Calculated formation energies of crystals that contain titanium

The following table gives the formation energies of 10 crystals that contain titanium, as calculated in VASP 6.6.1 with PBEsol. No calculation was needed for the mean atomic mass, since it follows from the formula.

| crystal | structure | formation energy (eV/atom) | mean atomic mass (u) |
|---|---|---|---|
| TiNiW2Ge8 | Pm | −0.124 | 87.9 |
| Ti3PbB | Pm-3m | −0.380 | 72.3 |
| Ti2SnPbSe6 | P4/mmm | −0.544 | 89.5 |
| TiNbAl2Ru4 | R-3m | −0.697 | 74.9 |
| Ti3CoNi4Si4 | Pm | −0.782 | 45.8 |
| Ti2NbC3 | Immm | −0.862 | 37.4 |
| TiRuBi2O6 | R-3 | −1.653 | 66.3 |
| Na4TiSnO6 | C2 | −2.131 | 29.5 |
| TiWSi2O8 | Imm2 | −2.562 | 34.7 |
| BaTiAl2O6 | P4/mmm | −2.668 | 33.5 |

- Of the crystals in the table, TiNiW2Ge8 has the highest formation energy, at −0.124 eV/atom, and BaTiAl2O6 has the lowest, at −2.668 eV/atom.
- In most cases, a higher mean atomic mass goes together with a higher formation energy.
- One exception: Ti2SnPbSe6 has a higher mean atomic mass than TiNiW2Ge8 (89.5 u against 87.9 u), while the formation energy of Ti2SnPbSe6 is lower (−0.544 eV/atom against −0.124 eV/atom).
- Splitting the table by whether the crystals contain oxygen gives 4 crystals with a mean formation energy of −2.253 eV/atom, and a mean of −0.565 eV/atom for the rest.